**Elastic constant C12 and elastic constant C11 for a set of crystals that contain tin**

I run MACE-MPA-0 calculations in MACE 0.3.16 for 10 crystals that contain tin, and the table shows the resulting elastic constant C12 and elastic constant C11.

| crystal | structure | C12 (GPa) | C11 (GPa) |
|---|---|---|---|
| V2GeSnC2 | P3m1 | 105.3 | 156.5 |
| SnPbSeS | R3m | 29.1 | 71.6 |
| FeCoSn2 | P6/mmm | 101.3 | 215.4 |
| LiTlSnSb2 | P-4m2 | 20.3 | 24.8 |
| CaCu2SnSe4 | I-4 | 41.8 | 57.3 |
| MgInAu2Sn | P-6m2 | 51.2 | 74.2 |
| SnC | wurtzite | 99.5 | 194.9 |
| Cu4SnAs | P4mm | 74.4 | 130.4 |
| SrTi2SnO6 | P4/mmm | 113.7 | 303.9 |
| Sr2ZrSnO6 | P4/m | 88.5 | 225.1 |

As a rule, though not a strict one, a crystal with a higher elastic constant C11 also has a higher elastic constant C12. Sr2ZrSnO6 and V2GeSnC2 go against this: Sr2ZrSnO6 has the higher elastic constant C11 (225.1 GPa against 156.5 GPa), yet its elastic constant C12 is lower, 88.5 GPa against 105.3 GPa. The elastic constant C11 is highest for SrTi2SnO6, at 303.9 GPa, and lowest for LiTlSnSb2, at 24.8 GPa.